Calculated with revPBE in Quantum ESPRESSO 7.5, the Fermi velocity and volume per atom of 12 crystals with the rock-salt structure are collected in the table below. From the formula alone follows the mean atomic mass, which is therefore not a calculated quantity.

```json
[
  {"crystal": "VN", "mean Fermi velocity (×10⁵ m/s)": 4.21, "volume per atom (Å³)": 8.8, "mean atomic mass (u)": 32},
  {"crystal": "VC", "mean Fermi velocity (×10⁵ m/s)": 4.61, "volume per atom (Å³)": 9.1, "mean atomic mass (u)": 31},
  {"crystal": "NbN", "mean Fermi velocity (×10⁵ m/s)": 8.06, "volume per atom (Å³)": 10.9, "mean atomic mass (u)": 53},
  {"crystal": "TaC", "mean Fermi velocity (×10⁵ m/s)": 9.45, "volume per atom (Å³)": 11.3, "mean atomic mass (u)": 96},
  {"crystal": "NbC", "mean Fermi velocity (×10⁵ m/s)": 7.96, "volume per atom (Å³)": 11.4, "mean atomic mass (u)": 52},
  {"crystal": "HfN", "mean Fermi velocity (×10⁵ m/s)": 10.52, "volume per atom (Å³)": 11.8, "mean atomic mass (u)": 96},
  {"crystal": "ZrN", "mean Fermi velocity (×10⁵ m/s)": 10.00, "volume per atom (Å³)": 12.2, "mean atomic mass (u)": 53},
  {"crystal": "CoSi", "mean Fermi velocity (×10⁵ m/s)": 4.24, "volume per atom (Å³)": 12.8, "mean atomic mass (u)": 44},
  {"crystal": "ZrC", "mean Fermi velocity (×10⁵ m/s)": 5.66, "volume per atom (Å³)": 13.2, "mean atomic mass (u)": 52},
  {"crystal": "HfB", "mean Fermi velocity (×10⁵ m/s)": 6.71, "volume per atom (Å³)": 14.3, "mean atomic mass (u)": 95},
  {"crystal": "LuS", "mean Fermi velocity (×10⁵ m/s)": 8.95, "volume per atom (Å³)": 19.6, "mean atomic mass (u)": 104},
  {"crystal": "LuTe", "mean Fermi velocity (×10⁵ m/s)": 7.61, "volume per atom (Å³)": 27.9, "mean atomic mass (u)": 151}
]
```

- At 10.52 ×10⁵ m/s, the Fermi velocity of HfN is the highest in the set. That of VN, 4.21 ×10⁵ m/s, is the lowest.
- The mean atomic mass and the Fermi velocity tend to rise together: crystals with a higher mean atomic mass mostly show a higher Fermi velocity.
- An exception is LuTe against ZrN: LuTe has the higher mean atomic mass of the two (151 u against 53 u), yet its Fermi velocity of 7.61 ×10⁵ m/s is lower than that of ZrN (10.00 ×10⁵ m/s).
- Consider ZrN and ZrC: the mean atomic masses are nearly equal, 53 u and 52 u, but the Fermi velocities are 10.00 ×10⁵ m/s and 5.66 ×10⁵ m/s.
- Along the series VC 4.61 ×10⁵ m/s, NbC 7.96 ×10⁵ m/s, TaC 9.45 ×10⁵ m/s, where one element moves down its group, the Fermi velocity rises at each step.

Volumes from revPBE are usually slightly larger than measured ones, which makes the densities slightly too low.